For 9 crystals that contain tantalum we calculated the volume per atom and density with PBE, using VASP. The results are collected in the table below. The mean atomic mass given in the table is derived from the composition alone and is not a result of the calculations.

```
crystal     structure  volume per atom (Å³)  density (g/cm³)  mean atomic mass (u)
Ba2TaS4        P6/mmm                 41.65              3.3                  83.4
TaBr5            I4/m                 41.55              3.9                  96.7
Sr3Ta        P6_3/mmc                 37.54              4.9                 111.0
TaPb      zinc blende                 33.25              9.7                 194.1
TaPb        rock salt                 23.97             13.4                 194.1
TaBe3Se5       P6/mmm                 22.01              5.1                  67.0
TaW2Ge3         P-4m2                 17.37             12.2                 127.8
Ta2Si2Ge        P-3m1                 16.79              9.7                  98.1
TaN         NiAs type                 10.92             14.8                  97.5
```

- Values of the density range from 3.3 g/cm³ for Ba2TaS4 to 14.8 g/cm³ for TaN.
- The density broadly decreases as the volume per atom increases across the table.
- TaPb (rock salt) and Ta2Si2Ge depart from this pattern: with 23.97 Å³ against 16.79 Å³, TaPb (rock salt) has the larger volume per atom, yet its density of 13.4 g/cm³ is higher than the 9.7 g/cm³ found for Ta2Si2Ge.
- Although TaPb (rock salt) has the larger volume per atom, it is the denser of the two because its atoms are heavier on average, 194.1 u against 98.1 u for Ta2Si2Ge.

With PBE, calculated volumes are generally a little too large, which makes the densities slightly too low.